Results for crystals that contain sulfur: formation energy and volume per atom

The following table covers 13 crystals that contain sulfur. It shows their calculated formation energy and volume per atom, obtained with PET-MAD-S 1.6 in UPET. One column needs no calculation at all. The mean atomic mass comes straight from the chemical formula.

| crystal | formation energy (eV/atom) | volume per atom (Å³) | mean atomic mass (u) |
|---|---|---|---|
| CaMgCuS3 (P-62m) | −1.245 | 20.7 | 37.35 |
| AlCuS2 (Pmn2_1) | −0.894 | 18.5 | 38.66 |
| VCu3S4 (P-43m) | −0.738 | 19.7 | 46.23 |
| Be4SnSe4S (Imm2) | −0.732 | 19.5 | 50.27 |
| Ba2Na2CS (P-6m2) | −0.291 | 25.2 | 60.79 |
| In4Cu4Se5S3 (Imm2) | −0.588 | 23.2 | 75.28 |
| Zn5Cd5Se8S2 (Cm) | −0.816 | 24.9 | 79.24 |
| Zn3Cd3Te4S2 (Pm) | −0.635 | 28.4 | 92.32 |
| Ag4TeS (R-3m) | −0.054 | 22.4 | 98.52 |
| Sn4Te2SeS (P2/m) | −0.332 | 29.2 | 105.13 |
| In4Te3S (Cmmm) | −0.433 | 31.5 | 109.27 |
| Tl3AsS3 (R3m) | −0.427 | 27.8 | 112.03 |
| Pb6Te3SeS2 (Cm) | −0.586 | 31.5 | 147.42 |

The highest formation energy in this set belongs to Ag4TeS, and the lowest formation energy belongs to CaMgCuS3. Their values are −0.054 eV/atom and −1.245 eV/atom. The mean atomic mass and the formation energy tend to move together. A crystal with a higher mean atomic mass usually has a higher formation energy as well. Pb6Te3SeS2 and Ba2Na2CS go against this tendency. Pb6Te3SeS2 has the higher mean atomic mass of the two (147.42 u and 60.79 u), but its formation energy of −0.586 eV/atom is lower than that of Ba2Na2CS, which is −0.291 eV/atom. Of the crystals in the table, 4 contain copper. These have a mean formation energy of −0.866 eV/atom. The other crystals have a mean of −0.478 eV/atom.